The table below lists the formation energy and net spin moment per atom of 15 crystals that contain niobium, as calculated with PBE in GPAW 26.7.0. The mean atomic mass is not a result of the calculations but follows directly from the chemical formula.

```
crystal             formation energy (eV/atom)  mean atomic mass (u)  net moment per atom (μB)
Ti3NbO8 (C222)                         -2.9197                  30.4                     0.032
ZrTi2NbO8 (C222)                       -2.9972                  34.0                     0.051
ZrTi2NbO8 (Imm2)                       -2.9808                  34.0                     0.074
Hf2TiNbO8 (P-1)                        -3.0784                  52.1                     0.081
NbRuPb2O6 (P4/mmm)                     -1.5416                  70.4                     0.109
Ta2NbVC4 (P-6m2)                       -0.1755                  69.2                     0.116
Ti2NbVO8 (C222)                        -2.7454                  30.6                     0.164
NbVMn (Imma)                           -0.1803                  66.3                     0.188
Ta3NbCo8 (R3m)                         -0.2091                  92.3                     0.207
SrNbCrGeO6 (F-43m)                     -2.1654                  40.1                     0.300
TaNbCo4 (P-6m2)                        -0.1946                  84.9                     0.329
NbFePb2O6 (P4/mmm)                     -1.6742                  65.9                     0.412
NbCo8Mo3 (P-4m2)                       -0.0173                  71.0                     0.463
TaNb2Co8Mo (P3m1)                      -0.1388                  77.8                     0.476
ScNbFe4 (P-6m2)                        -0.2035                  60.2                     0.978
```

The net spin moment per atom ranges from 0.032 μB for Ti3NbO8 to 0.978 μB for ScNbFe4. A larger net spin moment per atom is usually accompanied by a higher formation energy in this table.

An exception is NbFePb2O6 compared with Ta2NbVC4. Its net spin moment per atom is larger: 0.412 μB versus 0.116 μB. Its formation energy is lower: -1.6742 eV/atom versus -0.1755 eV/atom. A mean net spin moment per atom of 0.080 μB is found for the 5 entries that contain titanium, against 0.358 μB for the rest of the table.